### Results for crystals of space group F-43m: maximum atomic spin moments

For 10 crystals of space group F-43m, the maximum atomic spin moments were calculated with HSE06 using the unnamed plane-wave code, and the results are given below. The crystal structures used here had been relaxed beforehand with PBEsol. No calculation is required for the mean atomic mass, which is fixed by the formula.

\begin{tabular}{lrr}
\hline
crystal & mean atomic mass (u) & max. spin moment of an atom (μB) \\
\hline
KEuHfNbO6 & 55.84 & 6.882 \\
KEuHfWO6 & 64.94 & 6.866 \\
KEuHfCrO6 & 51.75 & 6.572 \\
MnAlFePt & 83.21 & 3.737 \\
MnAlFeNi & 49.11 & 3.483 \\
TiNi4GeO8 & 34.52 & 1.694 \\
TiNi4SnO8 & 37.81 & 1.692 \\
TiNi4SiO8 & 31.34 & 1.691 \\
TiNi4PbO8 & 44.13 & 1.677 \\
ZnCdNi4O8 & 38.61 & 1.143 \\
\hline
\end{tabular}

The maximum atomic spin moment ranges from 1.143 μB for ZnCdNi4O8 to 6.882 μB for KEuHfNbO6. Crystals with a larger maximum atomic spin moment tend to have a higher mean atomic mass as well. Against this tendency, the mean atomic mass of TiNi4GeO8 (34.52 u) is lower than that of TiNi4PbO8 (44.13 u), even though the maximum atomic spin moment of TiNi4GeO8 (1.694 μB) is larger than that of TiNi4PbO8 (1.677 μB). The 3 crystals that contain hafnium have a mean maximum atomic spin moment of 6.773 μB, the remaining ones a mean of 2.160 μB. The series TiNi4SiO8 1.691 μB, TiNi4GeO8 1.694 μB, TiNi4SnO8 1.692 μB, TiNi4PbO8 1.677 μB differs only in one element, taken from successive periods of the same group. The maximum atomic spin moment changes direction along the series.